Calculations with PET-OMAD-S in UPET yielded the mean nearest-neighbour distance, longitudinal speed of sound and elastic constant C33 of 9 crystals of four elements, which are listed below.

<table>
<tr><th>crystal</th><th>structure</th><th>mean nearest-neighbour distance (Å)</th><th>longitudinal speed of sound (km/s)</th><th>C33 (GPa)</th></tr>
<tr><td>GaBPN</td><td>P3m1</td><td>1.7719</td><td>8.28</td><td>425</td></tr>
<tr><td>HfTiRuN3</td><td>P3m1</td><td>2.1392</td><td>6.76</td><td>379</td></tr>
<tr><td>Si2GeSnC2</td><td>I-4m2</td><td>2.0635</td><td>6.67</td><td>217</td></tr>
<tr><td>Al2InSbN2</td><td>I-4m2</td><td>2.1028</td><td>5.29</td><td>141</td></tr>
<tr><td>Zn3Cd3TeS5</td><td>P3m1</td><td>2.3966</td><td>4.23</td><td>110</td></tr>
<tr><td>BeAg2SnSe4</td><td>I-42m</td><td>2.3765</td><td>3.74</td><td>83</td></tr>
<tr><td>MgCd2TeS2</td><td>P3m1</td><td>2.5564</td><td>3.91</td><td>79</td></tr>
<tr><td>GaIn2Sb2P</td><td>I-4m2</td><td>2.6169</td><td>3.91</td><td>72</td></tr>
<tr><td>Ca6Bi3Br2Cl</td><td>P31m</td><td>2.9403</td><td>2.91</td><td>45</td></tr>
</table>

- In general, a higher elastic constant C33 is accompanied by a higher longitudinal speed of sound.
- One departure from the trend involves BeAg2SnSe4 and GaIn2Sb2P: BeAg2SnSe4 has the higher elastic constant C33 of the two (83 GPa versus 72 GPa) but the lower longitudinal speed of sound (3.74 km/s versus 3.91 km/s).
- Of all entries, GaBPN shows the highest elastic constant C33, 425 GPa, and Ca6Bi3Br2Cl the lowest, 45 GPa.
- Those 3 crystals that contain nitrogen show a mean elastic constant C33 of 315 GPa, whereas the others show 101 GPa.